This entry records calculated formation energy and lattice parameter a for 7 crystals of space group P-6m2 that contain oxygen. All values were obtained with SCAN as implemented in VASP.

```
crystal    formation energy (eV/atom)   a (Å)
Sc2AlInO6                       -3.16  3.3854
LuSc2AlO6                       -3.62  3.4209
YSc2AlO6                        -3.58  3.4625
Sc2AlBiO6                       -2.80  3.5589
KCdCO3F                         -1.94  5.0365
KCdCClO3                        -1.67  5.0913
KCdHCO3                         -1.35  5.2820
```

The formation energy ranges from -3.62 eV/atom for LuSc2AlO6 to -1.35 eV/atom for KCdHCO3. A larger lattice parameter a generally goes together with a higher formation energy in this table. Comparing LuSc2AlO6 with Sc2AlInO6 gives a counterexample. The lattice parameter a is larger for LuSc2AlO6 (3.4209 Å against 3.3854 Å), while the formation energy is lower (-3.62 eV/atom against -3.16 eV/atom).